The table lists the calculated density of states near the Fermi level and defect formation energy of 7 point defects in crystals that contain aluminium. All values were obtained with r2SCAN in GPAW 26.7.0.

```
crystal,crystal structure,defect,DOS within 0.4 eV of the Fermi level (states/eV per atom),defect formation energy (eV)
Al3Rh2Ru,P4/mmm,"Rh-on-Ru antisite, cell of 24 atoms",0.217,-1.0
Al2PN,R-3m,"Al-on-P antisite, cell of 28 atoms",0.129,1.1
AlInSbAs,R3m,"As vacancy, cell of 27 atoms",0.355,1.2
AlGaCu,half-Heusler,"Cu vacancy, cell of 23 atoms",0.292,1.3
AlIn2SbP2,P-3m1,"Al vacancy, cell of 23 atoms",0.361,1.9
TiTa2NbAl12,Pmmm,"Al-on-Ta antisite, cell of 32 atoms",0.273,2.5
Nb2AlC,P6_3/mmc,"Nb vacancy, cell of 31 atoms",0.368,4.1
```

In general, a higher defect formation energy is accompanied by a higher density of states near the Fermi level. One deviation from the trend is found when the Al-on-Ta antisite in TiTa2NbAl12 is compared with the As vacancy in AlInSbAs: with a higher defect formation energy (2.5 eV against 1.2 eV), the Al-on-Ta antisite in TiTa2NbAl12 nevertheless has a density of states near the Fermi level that is lower (0.273 states/eV per atom against 0.355 states/eV per atom). All defects were treated as neutral. Their energies are given for exchange of atoms with the pure elements.